This section treats 11 crystals that contain indium. The table gives their mean nearest-neighbour distance, formation energy and density, each computed with PBEsol in VASP. These calculations leave open whether each of the crystals can actually be made, and some are known only on paper.

<table>
<tr><th>crystal</th><th>mean nearest-neighbour distance (Å)</th><th>formation energy (eV/atom)</th><th>density (g/cm³)</th></tr>
<tr><td>MnInCo (half-Heusler)</td><td>2.57</td><td>0.7891</td><td>7.280</td></tr>
<tr><td>V2Zn5In (C222)</td><td>2.67</td><td>0.1663</td><td>7.425</td></tr>
<tr><td>GaInAsN (Pmm2)</td><td>2.17</td><td>-0.0237</td><td>6.106</td></tr>
<tr><td>In3AgAu (C2)</td><td>2.76</td><td>-0.0581</td><td>9.564</td></tr>
<tr><td>Ga4InSb3As2 (I-4m2)</td><td>2.57</td><td>-0.1316</td><td>5.531</td></tr>
<tr><td>Ga2In2SbP3 (Cmm2)</td><td>2.47</td><td>-0.1807</td><td>4.910</td></tr>
<tr><td>AlIn3Ni2 (Cmmm)</td><td>2.53</td><td>-0.1974</td><td>7.455</td></tr>
<tr><td>CaInTlN2 (Cm)</td><td>2.32</td><td>-0.2369</td><td>7.980</td></tr>
<tr><td>AlGaIn4N6 (Pm)</td><td>2.03</td><td>-0.2848</td><td>6.354</td></tr>
<tr><td>Al2In2AsP3 (R3m)</td><td>2.44</td><td>-0.3397</td><td>3.994</td></tr>
<tr><td>Sc2Al3InN6 (C2/m)</td><td>2.15</td><td>-1.1492</td><td>5.009</td></tr>
</table>

The table shows a general tendency for the mean nearest-neighbour distance to rise as the formation energy rises. Compare GaInAsN with AlIn3Ni2. The formation energy of GaInAsN is higher (-0.0237 eV/atom against -0.1974 eV/atom), while its mean nearest-neighbour distance is smaller (2.17 Å against 2.53 Å).